Ionisation energy and surface energy across a set of films that contain nitrogen

I ran r2SCAN calculations in GPAW for 11 films that contain nitrogen, and the table gives the resulting ionisation energy and surface energy.

\begin{tabular}{lrrrr}
\hline
crystal & crystal structure & film & ionisation energy (eV) & surface energy (J/m²) \\
\hline
Sr4MgZnN4(100) & Cmmm & 10.8 Å & 3.179 & 0.543 \\
LuScAlN3(010) & Imm2 & 4.5 Å & 3.453 & 1.017 \\
GeSnN2(010) & Ima2 & 7.7 Å & 4.762 & 1.164 \\
Al3AsPN(010) & Imm2 & 7.4 Å & 4.897 & 0.822 \\
In3AsPN(010) & Cm & 6.1 Å & 5.247 & 0.749 \\
AlB2N3(010) & Cc & 12.1 Å & 5.491 & 2.361 \\
Al3InN4(010) & Cm & 8.0 Å & 5.542 & 1.998 \\
CsCSN(100) & Pnma & 11.9 Å & 5.771 & 0.135 \\
Sn3N4(0001) & P6\_3/m & 5.2 Å & 5.814 & 1.879 \\
H4BrN(110) & P-43m & 14.0 Å & 5.841 & 0.206 \\
HfNbNO3(100) & P2\_1 & 9.9 Å & 7.269 & 1.445 \\
\hline
\end{tabular}

Of all the crystals in the table, HfNbNO3(100) came out with the highest ionisation energy, 7.269 eV, while Sr4MgZnN4(100) came out with the lowest ionisation energy, 3.179 eV. I could not see any clear link between the surface energy and the ionisation energy in these results.